The table lists the Young's modulus, maximum zone-centre phonon frequency without LO shift, minimum optical phonon frequency and bulk modulus of 11 crystals of space group Immm. All values were calculated with PET-OMat-S in UPET.

| crystal | Young's modulus (GPa) | max. phonon at Γ, no LO shift (cm⁻¹) | min. optical phonon at Γ (cm⁻¹) | bulk modulus (GPa) |
|---|---|---|---|---|
| Ta4WC5 | 441.04 | 638 | 52.96 | 334.4 |
| NiRu2 | 329.12 | 240 | 161.98 | 251.0 |
| CoW3Si8 | 289.64 | 429 | -57.60 | 199.8 |
| HfV3O8 | 272.02 | 786 | 76.22 | 217.4 |
| Ti3NbO8 | 253.13 | 683 | 74.45 | 207.8 |
| Ni2Pd | 180.51 | 228 | 145.17 | 186.2 |
| Li3NiC4 | 117.68 | 1807 | 203.34 | 69.2 |
| Ni2IrSi6 | 109.18 | 385 | 101.01 | 163.1 |
| CoNi2Ge6 | 86.94 | 237 | 91.26 | 120.5 |
| Na5Br2Cl3 | 32.52 | 204 | 60.66 | 21.8 |
| Ag3BrCl2 | 22.36 | 153 | 35.06 | 40.4 |

At the top of the range in minimum optical phonon frequency stands Li3NiC4, with 203.34 cm⁻¹. At the bottom stands CoW3Si8, with -57.60 cm⁻¹. Between maximum zone-centre phonon frequency without LO shift and minimum optical phonon frequency, no clear connection appears in this table. A mean minimum optical phonon frequency of 140.55 cm⁻¹ is obtained for the 5 crystals that contain nickel. The remaining crystals give 40.29 cm⁻¹.

A negative frequency in this table is to be read as an imaginary one. Its presence shows that the structure is not stable in this form.